Calculations with PBEsol in SIESTA were carried out for 12 crystals that contain antimony, and the resulting formation energy and mean nearest-neighbour distance are tabulated below. The mean atomic mass column follows directly from the formula, not from the calculations.

```
crystal	formation energy (eV/atom)	mean nearest-neighbour distance (Å)	mean atomic mass (u)
LaAl2SbO6 (R3)	-2.8177	1.99	41.1
Ga3SbN4 (P-43m)	-0.1659	2.03	48.4
Ag6SbAsO8 (P23)	-0.5230	2.02	60.7
Al3Ga2Sb4As (Cm)	-0.1632	2.59	78.2
MnNiSb (I-4m2)	0.0099	2.53	78.5
VCd2SbAs4 (Pmm2)	0.1323	2.49	87.2
Zr4Co4BiSb3 (P-43m)	-0.6715	2.61	97.9
GaIn4Sb3As2 (I-4m2)	-0.1082	2.70	104.4
NiSnSb2 (R3m)	0.2674	2.55	105.2
Pd12Sn3Sb (Pmm2)	-0.4874	2.78	109.7
Hf6AlBSb (P-6)	-0.4734	2.70	136.7
Pb4Sb2O (I4/mmm)	-0.2559	2.73	155.5
```

Crystals with a larger mean nearest-neighbour distance tend to have a higher mean atomic mass as well. Al3Ga2Sb4As does not follow this tendency. Compared with VCd2SbAs4, it has the larger mean nearest-neighbour distance (2.59 Å against 2.49 Å), but the lower mean atomic mass (78.2 u against 87.2 u). A mean nearest-neighbour distance of 2.78 Å is calculated for Pd12Sn3Sb, the largest value in the table. The smallest, 1.99 Å, belongs to LaAl2SbO6. For GaIn4Sb3As2 and Pb4Sb2O, the mean nearest-neighbour distance is almost the same (2.70 Å, 2.73 Å), whereas the mean atomic mass is clearly different (104.4 u, 155.5 u).